### Calculated minimum direct gap and volume per atom of crystals of three elements

Below are calculated values of the minimum direct gap and volume per atom for 21 crystals of three elements. The method is optB88-vdW, and the program is VASP.

```
crystal	minimum direct gap (eV)	volume per atom (Å³)
Ba2AuAs (Heusler)	0.839	31.5
SnPBr (P3m1)	1.002	27.3
AlSiTe (R-3m)	1.142	27.6
Ga2BP3 (Imm2)	1.250	17.4
SiSeS (P3m1)	1.399	20.3
TiCoSb (half-Heusler)	1.690	17.0
TiPtSi (half-Heusler)	1.692	17.1
ZrPtSi (half-Heusler)	1.835	19.3
Tl2BrCl (P4/mmm)	1.901	30.1
SnPbO3 (cubic perovskite)	2.224	13.8
CdPbCl4 (P4/mmm)	2.328	25.9
MgZn3O4 (P4/mmm)	2.425	9.9
ScAgF4 (R-3m)	2.519	13.3
Cs2PtF6 (P-3m1)	2.553	18.4
BaTiO3 (Amm2)	2.601	13.3
NaLuSe2 (R-3m)	2.927	24.6
Ba2SnO4 (I4/mmm)	2.929	16.7
ZnBeS2 (Pmc2_1)	3.195	17.1
CdPbF4 (P4/mmm)	3.602	15.2
YAlO3 (Pnma)	5.716	10.3
YPO4 (I4_1/amd)	6.072	12.0
```

The minimum direct gap of YPO4 is 6.072 eV, the largest in the table. The minimum direct gap of Ba2AuAs is 0.839 eV, the smallest. As a tendency, the minimum direct gap is smaller in crystals whose volume per atom is larger. This does not hold for every pair. Compare NaLuSe2 with TiCoSb. The volume per atom is larger for NaLuSe2 (24.6 Å³) than for TiCoSb (17.0 Å³). Still, the minimum direct gap of NaLuSe2 is larger, at 2.927 eV against 1.690 eV. If only the 6 crystals that contain oxygen are counted, the mean minimum direct gap is 3.661 eV. The other crystals give a mean of 1.992 eV.